For each of 14 crystals of the NiAs type, the table gives density and volume per atom. These are PET-OMAD-S results obtained with UPET.

```
crystal  density (g/cm³)  volume per atom (Å³)
WN                16.369                  10.0
TaN               15.220                  10.6
PtSb              12.779                  20.6
LiAu               9.393                  18.0
HfSi               8.861                  19.4
CoAs               8.355                  13.3
CuSn               8.293                  18.2
ZrTe               7.812                  23.3
PdSi               7.260                  15.4
AsTe               6.794                  24.7
GeSb               6.791                  23.8
BaS                4.393                  32.0
BN                 3.922                   5.3
BP                 3.419                  10.1
```

No clear connection between volume per atom and density is apparent here. Density follows from two quantities: mean atomic mass and volume per atom. The ratio, in u per Å³, times 1.6605 is the density in g/cm³. The highest density belongs to WN, at 16.369 g/cm³. The lowest belongs to BP, at 3.419 g/cm³.